For 10 germanium-doped crystals, change in volume per atom, distance to the site's neighbours and substitution energy were calculated with PET-OMat-S in UPET. The table sums up what came out.

| crystal | crystal structure | defect | change in volume (%) | mean distance to neighbours (Å) | substitution energy (eV) |
|---|---|---|---|---|---|
| Ga3AlN4 | P3m1 | Ge-doped, cell of 32 atoms | 0.6 | 1.926 | 3.208 |
| Al2O3 | R3m | Ge-doped, cell of 35 atoms | 0.5 | 1.845 | 5.504 |
| ZnCN2 | I-42d | Ge-doped, cell of 32 atoms | 4.7 | 1.871 | 3.743 |
| SbO2 | C2/c | Ge-doped, cell of 36 atoms | 0.0 | 1.991 | 1.106 |
| ZrSiO4 | I4_1/amd | Ge-doped, cell of 36 atoms | 1.3 | 1.747 | 3.717 |
| AlInSbAs | R3m | Ge-doped, cell of 28 atoms | −0.4 | 2.573 | 0.741 |
| LiPF6 | R-3 | Ge-doped, +3% biaxial strain in the (0001) plane, cell of 32 atoms | 2.2 | 1.817 | 3.482 |
| Mg2ScGa3O8 | Cm | Ge-doped, cell of 28 atoms | 0.4 | 1.886 | 1.638 |
| GaAl3N4 | Cm | Ge-doped, cell of 32 atoms | −0.6 | 1.903 | 1.422 |
| GaIn2Te3 | P-3m1 | Ge-doped, cell of 24 atoms | 0.0 | 3.030 | 0.222 |

The highest substitution energy in the table belongs to Ge-doped Al2O3, at 5.504 eV, and the lowest to Ge-doped GaIn2Te3, at 0.222 eV. In most cases a larger distance to the site's neighbours goes along with a lower substitution energy. The trend breaks for Ge-doped Al2O3 and Ge-doped ZrSiO4. With 1.845 Å against 1.747 Å, the distance to the site's neighbours of Ge-doped Al2O3 is larger, while its substitution energy of 5.504 eV is higher than the 3.717 eV of Ge-doped ZrSiO4. The distance to the site's neighbours hardly differs between Ge-doped ZnCN2 (1.871 Å) and Ge-doped GaAl3N4 (1.903 Å), while the substitution energy clearly does (3.743 eV and 1.422 eV).